Here we compare 12 crystals of three elements in terms of their formation energy and volume per atom. The values were computed with PBEsol, using the unnamed plane-wave code. The mean atomic mass is included for reference. It comes from the formula, not from the calculations.

```json
[
  {"crystal": "ScTaC2 (Imma)", "formation energy (eV/atom)": -0.75, "mean atomic mass (u)": 62.48, "volume per atom (Å³)": 11.361},
  {"crystal": "KNbO3 (cubic perovskite)", "formation energy (eV/atom)": -2.59, "mean atomic mass (u)": 36.00, "volume per atom (Å³)": 12.671},
  {"crystal": "YInO3 (R32)", "formation energy (eV/atom)": -2.59, "mean atomic mass (u)": 50.34, "volume per atom (Å³)": 13.593},
  {"crystal": "Al4Pt3Ir (R3)", "formation energy (eV/atom)": -0.96, "mean atomic mass (u)": 110.67, "volume per atom (Å³)": 14.316},
  {"crystal": "Pt2SiGe (Pmc2_1)", "formation energy (eV/atom)": -0.61, "mean atomic mass (u)": 122.72, "volume per atom (Å³)": 15.557},
  {"crystal": "Ge2SnO3 (I4/mmm)", "formation energy (eV/atom)": -0.85, "mean atomic mass (u)": 51.99, "volume per atom (Å³)": 16.997},
  {"crystal": "GaAu5P (P4/mmm)", "formation energy (eV/atom)": 0.04, "mean atomic mass (u)": 155.08, "volume per atom (Å³)": 17.334},
  {"crystal": "YMgAu (P-62m)", "formation energy (eV/atom)": -0.44, "mean atomic mass (u)": 103.39, "volume per atom (Å³)": 21.582},
  {"crystal": "LaAl2Ga2 (P-3m1)", "formation energy (eV/atom)": -0.33, "mean atomic mass (u)": 66.46, "volume per atom (Å³)": 22.319},
  {"crystal": "Ta2GeSn (P-6m2)", "formation energy (eV/atom)": 1.23, "mean atomic mass (u)": 138.31, "volume per atom (Å³)": 26.473},
  {"crystal": "BaW2Se6 (C2/m)", "formation energy (eV/atom)": -0.61, "mean atomic mass (u)": 108.76, "volume per atom (Å³)": 27.504},
  {"crystal": "Pb2TeS (Pmmm)", "formation energy (eV/atom)": -0.43, "mean atomic mass (u)": 143.51, "volume per atom (Å³)": 29.585}
]
```

The volume per atom is largest for Pb2TeS (29.585 Å³) and smallest for ScTaC2 (11.361 Å³). Crystals with a larger volume per atom mostly show a higher formation energy too, even if a few do not follow this pattern. A counterexample is provided by BaW2Se6 and GaAu5P. With a volume per atom of 27.504 Å³, BaW2Se6 lies above GaAu5P at 17.334 Å³, but its formation energy, at -0.61 eV/atom, is lower than the 0.04 eV/atom found for GaAu5P. A further exception involves YInO3 and ScTaC2: YInO3 has the larger volume per atom (13.593 Å³ against 11.361 Å³), yet its formation energy is lower than that of ScTaC2 (-2.59 eV/atom against -0.75 eV/atom). The 3 crystals that contain oxygen have a mean volume per atom of 14.420 Å³, the others one of 20.670 Å³.